The minimum direct gap and electron affinity of some films that contain aluminium

The table gives calculated values for 9 films that contain aluminium. It shows the minimum direct gap and electron affinity. We used LDA in GPAW for all of them.

```
crystal	crystal structure	film	minimum direct gap (eV)	electron affinity (eV)
Al3As2P(100)	I-4m2	5.9 Å	0.51	5.322
AlGa2In2As5(010)	Cm	6.1 Å	0.57	5.022
AlP(10-10)	wurtzite	16.7 Å	1.79	4.128
Al2InSb2As(100)	I-4m2	4.3 Å	0.93	4.117
AlIn2SbAs2(100)	Imm2	4.3 Å	1.26	4.009
Al2AsP(11-20)	P3m1	3.9 Å	2.19	3.983
AlGaO3(100)	C2/m	11.5 Å	3.24	3.957
AlN(10-10)	wurtzite	10.7 Å	2.82	3.173
ScAlN2(11-20)	P-6m2	3.5 Å	1.20	2.755
```

Al3As2P(100) has the largest electron affinity in the table, at 5.322 eV. ScAlN2(11-20) has the smallest electron affinity, at 2.755 eV. The electron affinity and the minimum direct gap tend to move in opposite directions. A crystal with a larger electron affinity usually has a smaller minimum direct gap. Compare Al2AsP(11-20) with ScAlN2(11-20). The electron affinity is larger for Al2AsP(11-20) (3.983 eV) than for ScAlN2(11-20) (2.755 eV). But the minimum direct gap of Al2AsP(11-20) (2.19 eV) is larger than that of ScAlN2(11-20) (1.20 eV). Taking only the 5 crystals that contain arsenic, the mean electron affinity is 4.491 eV. Taking all the others, it is 3.503 eV. The electron affinity of AlIn2SbAs2(100) (4.009 eV) is close to that of AlGaO3(100) (3.957 eV). The minimum direct gap is not close, though. It is 1.26 eV for AlIn2SbAs2(100) and 3.24 eV for AlGaO3(100).